**Maximum gap near the Fermi level and defect formation energy of point defects in crystals that contain phosphorus**

The table lists the maximum gap near the Fermi level and defect formation energy of 13 point defects in crystals that contain phosphorus, calculated with r2SCAN in GPAW.

```
crystal     crystal structure                                                      defect  max. gap near the Fermi level (eV)  defect formation energy (eV)
In6As5P                    Cm                  In vacancy (site 6 of 6), cell of 23 atoms                               0.344                           4.1
InBSbP                    R3m                                 B vacancy, cell of 27 atoms                               0.422                           1.0
B2AsP                   P-4m2                                As vacancy, cell of 31 atoms                               0.436                           5.4
Al4InAs2P3                R3m                           Al interstitial, cell of 31 atoms                               0.597                           3.5
CaLiP                   P-62m         P vacancy (next to 3 Ca and 6 Li), cell of 26 atoms                               0.610                           4.6
Na3P                 P6_3/mmc                  Na vacancy (9-fold site), cell of 23 atoms                               0.870                           0.9
BP                   wurtzite                           P-on-B antisite, cell of 36 atoms                               0.904                           5.1
InP               zinc blende                                 P vacancy, cell of 31 atoms                               1.032                           3.2
Sr3P4                    Fdd2                   P vacancy (7-fold site), cell of 27 atoms                               1.083                           2.1
AlIn3P4                 P-43m                                 P vacancy, cell of 31 atoms                               1.327                           3.4
AlInAsP                    Cm  In-on-Al antisite (next to 1 As and 3 P), cell of 36 atoms                               1.542                           0.6
Al5AsP4                   I-4                           Al interstitial, cell of 41 atoms                               1.724                           4.5
Na6AsPS8                  P-4                  Na vacancy (site 3 of 4), cell of 31 atoms                               2.202                           3.3
```

The maximum gap near the Fermi level is largest for the Na vacancy in Na6AsPS8, at 2.202 eV, and smallest for the In vacancy in In6As5P, at 0.344 eV. Sorting the rows by maximum gap near the Fermi level leaves the defect formation energy without any recognisable pattern. Averaged over the 3 crystals that contain boron, the maximum gap near the Fermi level is 0.587 eV. For the rest it is 1.133 eV.

Each defect is neutral, and its energy is taken relative to the pure elements, with which atoms are exchanged.